For 6 crystals that contain lanthanum I computed the mean nearest-neighbour distance, Debye temperature and longitudinal speed of sound using PBE as implemented in Quantum ESPRESSO. The values are collected below.

```
crystal             mean nearest-neighbour distance (Å)  elastic Debye temperature (K)  longitudinal speed of sound (km/s)
LaScAs2O8 (I-4m2)                                 1.837                          400.7                                 5.9
La2PN (P4/mmm)                                    2.864                          353.8                                 5.3
LaSn3 (Cu3Au type)                                3.404                          211.2                                 3.5
NaLaSbI (P4/mmm)                                  3.243                          197.0                                 3.4
LiLa (P4/mmm)                                     3.374                          174.3                                 3.0
NaLaBiI (P4/mmm)                                  3.291                          171.7                                 3.1
```

LaSn3 has the largest mean nearest-neighbour distance in the table, 3.404 Å, and LaScAs2O8 the smallest, 1.837 Å. Crystals with a higher longitudinal speed of sound mostly have a smaller mean nearest-neighbour distance, though not without exceptions. LaSn3 does not fit this: its longitudinal speed of sound is higher than that of NaLaBiI (3.5 km/s against 3.1 km/s), yet its mean nearest-neighbour distance is larger (3.404 Å against 3.291 Å).